Calculated gap between filled and empty levels, change in volume per atom and distance to the site's neighbours across nitrogen-doped crystals that contain phosphorus

Listed below are 7 nitrogen-doped crystals that contain phosphorus, each with its gap between filled and empty levels, change in volume per atom and distance to the site's neighbours as calculated with PBEsol in Quantum ESPRESSO.

| crystal | crystal structure | defect | gap between filled and empty levels (eV) | change in volume (%) | mean distance to neighbours (Å) |
|---|---|---|---|---|---|
| Na2PHO4 | P2_1 | N-doped, cell of 32 atoms | 0.6 | 1.28 | 1.6114 |
| Ba3Sr3P4O16 | C2/m | N-doped, cell of 26 atoms | 0.4 | 1.22 | 1.6259 |
| Ga3PO7 | R3m | N-doped, cell of 33 atoms | 0.0 | 0.68 | 1.6383 |
| Y4ZnP4O | P-43m | N-doped, cell of 40 atoms | 0.0 | -0.01 | 2.1995 |
| Al2AsP | P3m1 | N-doped, cell of 48 atoms | 0.5 | -2.56 | 2.0423 |
| AlIn3As2P2 | Pmm2 | N-doped, cell of 32 atoms | 0.2 | -2.94 | 2.2137 |
| Ga2InAsP2 | P3m1 | N-doped, cell of 24 atoms | 0.0 | -3.95 | 2.0909 |

At the top of the range in distance to the site's neighbours stands N-doped AlIn3As2P2 with 2.2137 Å, while N-doped Na2PHO4, with 1.6114 Å, sits at the bottom. Where the distance to the site's neighbours is larger, the change in volume per atom is usually smaller. One exception is N-doped Y4ZnP4O: its distance to the site's neighbours is larger than that of N-doped Al2AsP (2.1995 Å against 2.0423 Å), yet its change in volume per atom, -0.01 %, is larger than that of N-doped Al2AsP, -2.56 %. Among the 4 crystals that contain oxygen, the mean distance to the site's neighbours is 1.7688 Å, compared with 2.1156 Å for the remaining ones.